The table contains 15 films with (10-10) faces together with their electron affinity and band gap, which were calculated with PBE+D3 in CP2K. Before these calculations, all structures had been relaxed with PBE.

```
crystal,crystal structure,film,electron affinity (eV),band gap (eV)
GaInBiI(10-10),P6_3mc,13.2 Å,4.542,0.3
Al3Ga3Sb3As2P(10-10),P31m,6.3 Å,4.546,0.4
Zn3Te2O(10-10),–,"11 Å, O at the surface",4.579,0.6
GaAs(10-10),wurtzite,14.1 Å,4.236,0.7
Al4InN5(10-10),–,"14 Å, In at the surface",3.937,0.8
MgZnO2(10-10),R-3m,4.4 Å,3.265,0.8
Zn3Te2S(10-10),–,"11 Å, S at the surface",4.281,1.2
Zn3Te2Se(10-10),–,"11 Å, Se at the surface",4.092,1.4
CdS(10-10),wurtzite,10.9 Å,4.486,1.5
ZnTe(10-10),–,"11 Å, Te at the surface",3.640,1.6
AlInS3(10-10),R-3,3.7 Å,4.482,1.9
ZnS(10-10),wurtzite,13.3 Å,3.881,2.2
MgTe(10-10),wurtzite,16.0 Å,3.701,2.3
AlN(10-10),–,"14 Å, Al at the surface",2.995,2.7
SiC(10-10),wurtzite,"5.4 Å, H-capped",1.484,3.6
```

- Crystals with a larger band gap tended to have a smaller electron affinity.
- This did not hold for AlInS3(10-10) and MgZnO2(10-10). The band gap of AlInS3(10-10) was larger, 1.9 eV against 0.8 eV, yet its electron affinity was larger, 4.482 eV against 3.265 eV.
- Averaged over the 3 crystals that contain gallium, the band gap was 0.5 eV. For the other crystals it was 1.7 eV.